Computed mean nearest-neighbour distance, density and formation energy, crystals of space group Cmmm that contain iridium

Listed below are 8 crystals of space group Cmmm that contain iridium with their mean nearest-neighbour distance, density and formation energy. All values were calculated with PBEsol, using VASP 6.6.1.

| crystal | mean nearest-neighbour distance (Å) | density (g/cm³) | formation energy (eV/atom) |
|---|---|---|---|
| TiIr3O8 | 1.9589 | 9.82 | −1.4202 |
| NbV2IrO8 | 1.9206 | 6.88 | −2.1744 |
| Al8CuIr2Ru | 2.5222 | 6.36 | −0.4342 |
| RhIrO4 | 1.9482 | 9.52 | −0.9363 |
| Ir3RuSi8 | 2.4417 | 8.24 | −0.4970 |
| Al6CuPt3Ir2 | 2.6232 | 12.00 | −0.8304 |
| Al8Ni5Cu2Ir | 2.4967 | 7.01 | −0.5954 |
| TiAl8Ir3 | 2.5670 | 6.64 | −0.4633 |

At the top of the range in formation energy stands Al8CuIr2Ru, with −0.4342 eV/atom. At the bottom stands NbV2IrO8, with −2.1744 eV/atom. As a rule, though with exceptions, a crystal with a larger mean nearest-neighbour distance here also has a higher formation energy. Al6CuPt3Ir2 and Al8CuIr2Ru are an exception. The mean nearest-neighbour distance of Al6CuPt3Ir2, 2.6232 Å, exceeds that of Al8CuIr2Ru, 2.5222 Å, yet the formation energy of Al6CuPt3Ir2 is lower: −0.8304 eV/atom against −0.4342 eV/atom. The mean nearest-neighbour distance hardly differs between NbV2IrO8 and RhIrO4, 1.9206 Å and 1.9482 Å. Their formation energy does: −2.1744 eV/atom and −0.9363 eV/atom.